**Computed mean nearest-neighbour distance and band gap across sheets that contain lead**

For 6 sheets that contain lead, mean nearest-neighbour distance and band gap were calculated with VASP at the PBEsol level, and the results are collected below.

```
crystal       mean nearest-neighbour distance (Å)  band gap (eV)
Ge3PbTeSe2S                                2.5739          1.008
SrPbPI                                     2.9670          1.123
SrPbPBr                                    2.8860          1.355
Ge2Pb2TeSe2S                               2.6290          1.009
PbIBr                                      3.0900          2.629
SrPbPCl                                    2.8115          1.486
```

For band gap, the range runs from 1.008 eV for Ge3PbTeSe2S up to 2.629 eV for PbIBr. Looking across the table, band gap and mean nearest-neighbour distance tend to rise together, although the trend is not strict. The trend does not hold for SrPbPCl and SrPbPI. Although SrPbPCl has the larger band gap (1.486 eV against 1.123 eV), its mean nearest-neighbour distance is smaller: 2.8115 Å against 2.9670 Å.